The electronic permittivity and band gap of crystals of three elements

Listed below are 14 crystals of three elements together with their electronic permittivity and band gap, as calculated in VASP at the AK13 level. Note for reference: the atomic positions and cells were relaxed with r2SCAN before these calculations were run. Bear in mind that the mean atomic mass is a property of the formula alone and not an output of the calculations.

```
crystal	structure	electronic relative permittivity	mean atomic mass (u)	band gap (eV)
Ca2CdO3	P-3m1	3.79	40.09	3.63
Ba2Ag2O3	C2/m	3.83	76.91	2.81
Ba2Cu2O3	C2/m	3.86	64.25	2.80
ScSbO4	Cmmm	4.02	38.45	2.59
Mg3BN3	P4/mmm	4.17	17.96	1.77
ScAsO4	Cmmm	4.28	30.65	1.86
ZrHfO4	Pmmn	4.86	55.62	4.69
ScNbO4	P2/c	5.02	33.64	3.76
Al2TeSe4	I4/m	6.65	71.06	2.10
CaAl2C2	P-3m1	7.67	23.61	1.47
SrAl2C2	P-3m1	7.97	33.12	1.09
ZrIrSb	half-Heusler	15.30	135.07	1.50
TiIrSb	half-Heusler	16.84	120.62	1.04
NbRuBi	half-Heusler	24.20	134.32	0.59
```

For the electronic permittivity, the extremes are NbRuBi (24.20) and Ca2CdO3 (3.79), the former being the highest and the latter the lowest. There is a tendency, rather than a strict rule, for a larger band gap to accompany a lower electronic permittivity. Compare ZrHfO4 with Ba2Cu2O3. The band gap is 4.69 eV for ZrHfO4 and 2.80 eV for Ba2Cu2O3, so ZrHfO4 has the larger band gap, but its electronic permittivity is higher: 4.86 against 3.86. If we separate out the 7 crystals that contain oxygen, their mean electronic permittivity comes to 4.24, compared with 11.83 for the rest.